# Calculated effective hole mass, band gap and effective electron mass for sheets that contain sulfur

Calculations with r2SCAN+D3(BJ) in GPAW 26.7.0 were carried out for 11 sheets that contain sulfur, and the resulting effective hole mass, band gap and effective electron mass are collected in the table.

| crystal | form | hole mass (mₑ) | band gap (eV) | electron mass (mₑ) |
|---|---|---|---|---|
| ZrSeS | 2 layers | 0.24 | 0.99 | 0.484 |
| Hf2SnS6 | single layer | 0.44 | 1.45 | 0.471 |
| HfS2 | 2 layers | 0.27 | 1.58 | 0.468 |
| W2TeSe2S | single layer | 0.48 | 1.58 | 0.433 |
| ZrHf3Se3S5 | single layer | 0.22 | 1.07 | 0.386 |
| SnSeS | 5 layers | 0.43 | 0.48 | 0.355 |
| Ga4Se3S | 2 layers | 3.30 | 2.11 | 0.334 |
| SiS2 | 3 layers | 0.63 | 1.97 | 0.274 |
| InS | single layer | 4.12 | 2.33 | 0.256 |
| GaInS2 | single layer | 3.50 | 2.46 | 0.229 |
| Ga2In2Se3S | 2 layers | 3.14 | 1.63 | 0.170 |

Of all entries, GaInS2 has the largest band gap, at 2.46 eV, while SnSeS has the smallest band gap, at 0.48 eV. On the whole, band gap increases along with effective hole mass: where the effective hole mass is larger, the band gap is usually larger too. Exceptions exist, such as SnSeS compared with ZrHf3Se3S5. The effective hole mass of SnSeS (0.43 mₑ) is larger than that of ZrHf3Se3S5 (0.22 mₑ), but its band gap (0.48 eV) is smaller than 1.07 eV.